Data brief: density of states near the Fermi level and distance to the site's neighbours of point defects in crystals that contain aluminium

Below are density of states near the Fermi level and distance to the site's neighbours of 11 point defects in crystals that contain aluminium. None of the values is measured. They were computed in VASP 6.6.1 with PBE.

| crystal | crystal structure | defect | DOS within 0.4 eV of the Fermi level (states/eV per atom) | mean distance to neighbours (Å) |
|---|---|---|---|---|
| Al3CoAg2 | P3m1 | B-doped, cell of 24 atoms | 0.48 | 1.9127 |
| Al3PN2 | P3m1 | 8.33% C | 0.07 | 1.9745 |
| Ti3Al2W3C4 | P-3m1 | 11.1% Zr | 0.41 | 2.2701 |
| AlB4Sb5 | R3m | S-doped, cell of 30 atoms | 0.16 | 2.2752 |
| AlFe3 | Fm-3m | In-doped, cell of 32 atoms | 0.96 | 2.5798 |
| AlNiAg | I4mm | Zn-doped, cell of 27 atoms | 0.38 | 2.6362 |
| Al5Co2 | C2/m | 12.5% Fe | 0.43 | 2.6605 |
| GaAlAs2 | P4/mmm | Zn-doped, cell of 32 atoms | 0.49 | 2.7211 |
| AlGa | Aem2 | Cd-doped, cell of 32 atoms | 0.24 | 2.8218 |
| NbAlMoC | P-6m2 | 25% Cd | 0.54 | 3.0970 |
| BaCaAl8 | Cmmm | Rb-doped, cell of 40 atoms | 0.29 | 3.5115 |

There is no clear pattern between the density of states near the Fermi level and the distance to the site's neighbours in this data. In-doped AlFe3 has the highest density of states near the Fermi level in the table: 0.96 states/eV per atom. Al3PN2 with 8.33% C has the lowest: 0.07 states/eV per atom.